The table below lists the maximum gap near the Fermi level and outward shift of the neighbours of 11 point defects in crystals that contain sulfur, all calculated with r2SCAN+D3(BJ) in VASP.

```
crystal,crystal structure,defect,max. gap near the Fermi level (eV),mean outward shift of neighbours (Å)
SiS2,Ibam,"Si vacancy, cell of 35 atoms",2.6,-0.44
PtSn3S8,C2/m,"Pt-on-Sn antisite (site 1 of 2), cell of 24 atoms",1.3,-0.16
Hf2TiS6,C2/m,"Ti-on-Hf antisite, cell of 27 atoms",0.7,-0.08
Ga4Se3S,P3m1,"S-on-Se antisite (site 4 of 6), cell of 48 atoms",1.4,-0.05
ZrSnSeS3,P3m1,"S-on-Sn antisite, cell of 24 atoms",0.8,0.00
ZrTiSeS3,P3m1,"Zr vacancy, cell of 23 atoms",0.5,0.01
Sn4SeS7,Cm,"Sn vacancy (site 3 of 4), cell of 23 atoms",1.2,0.02
Hf2Se3S,P3m1,"Se-on-S antisite, cell of 24 atoms",0.7,0.03
W2Se3S,Pmn2_1,"S-on-W antisite (next to 6 Se), cell of 24 atoms",0.4,0.04
HfSnS4,P-3m1,"Sn-on-S antisite (next to 3 Sn), cell of 24 atoms",0.5,0.05
SbAsS3,C2/m,"S-on-As antisite, cell of 30 atoms",0.6,0.25
```

Looking at the outward shift of the neighbours, the largest value belongs to the S-on-As antisite in SbAsS3 (0.25 Å) and the smallest to the Si vacancy in SiS2 (-0.44 Å). The outward shift of the neighbours and the maximum gap near the Fermi level largely run against each other here: a larger outward shift of the neighbours usually comes with a smaller maximum gap near the Fermi level. Compare the Sn vacancy in Sn4SeS7 and the Ti-on-Hf antisite in Hf2TiS6. The Sn vacancy in Sn4SeS7 has the larger outward shift of the neighbours, 0.02 Å against -0.08 Å, yet the maximum gap near the Fermi level of the Sn vacancy in Sn4SeS7, at 1.2 eV, is larger than the 0.7 eV of the Ti-on-Hf antisite in Hf2TiS6.